# Calculated change in volume per atom, distance to the site's neighbours and density of states near the Fermi level of point defects in crystals that contain niobium

This section treats 13 point defects in crystals that contain niobium. The table gives their change in volume per atom, distance to the site's neighbours and density of states near the Fermi level, each computed with rev-vdW-DF2 in VASP 6.6.1.

```
crystal	crystal structure	defect	change in volume (%)	mean distance to neighbours (Å)	DOS within 0.4 eV of the Fermi level (states/eV per atom)
NbWSe2S2	P3m1	Bi-doped, cell of 24 atoms	5.408	2.735	0.54
NbPt2Se6	P-3m1	25% Bi	3.841	2.866	0.45
Nb2W2SeS7	P3m1	14.3% Sb	3.018	3.012	0.33
NbWSe4	P-3m1	25% Bi	2.427	2.964	0.41
NbMo3Se4S4	Pm	12.5% Sb	1.661	2.885	0.28
NbW2MoS8	Pmm2	Ta-doped, cell of 24 atoms	1.179	2.453	0.43
NbW3Se6S2	P3m1	Te-doped, cell of 36 atoms	1.113	2.721	0.27
NbS2	R3m	12.5% Cl	0.444	2.584	0.52
NbMoSe2S2	P-6m2	W-doped, cell of 24 atoms	0.073	2.542	0.50
NbMoSe4	P-6m2	6.25% Cl	-0.479	2.566	0.30
NbMnBr6	P-31m	5.56% S	-0.585	2.328	0.31
NbMoTe2Se2	P-6m2	Fe-doped, cell of 24 atoms	-1.280	2.491	0.44
NbWS4	P-6m2	Re-doped, cell of 24 atoms	-1.407	2.407	0.20
```

Among these crystals, Nb2W2SeS7 with 14.3% Sb has the largest distance to the site's neighbours, 3.012 Å, and NbMnBr6 with 5.56% S the smallest, 2.328 Å. As a rule, though not without exception, the crystals with the larger distance to the site's neighbours also show the larger change in volume per atom. NbWSe4 with 25% Bi and Bi-doped NbWSe2S2 depart from the trend. With a distance to the site's neighbours of 2.964 Å, NbWSe4 with 25% Bi exceeds Bi-doped NbWSe2S2 (2.735 Å), yet the change in volume per atom of NbWSe4 with 25% Bi, 2.427 %, is smaller than that of Bi-doped NbWSe2S2, 5.408 %. Consider Bi-doped NbWSe2S2 and Te-doped NbW3Se6S2. Their distance to the site's neighbours nearly coincides at 2.735 Å and 2.721 Å, while the change in volume per atom takes the distinct values 5.408 % and 1.113 %.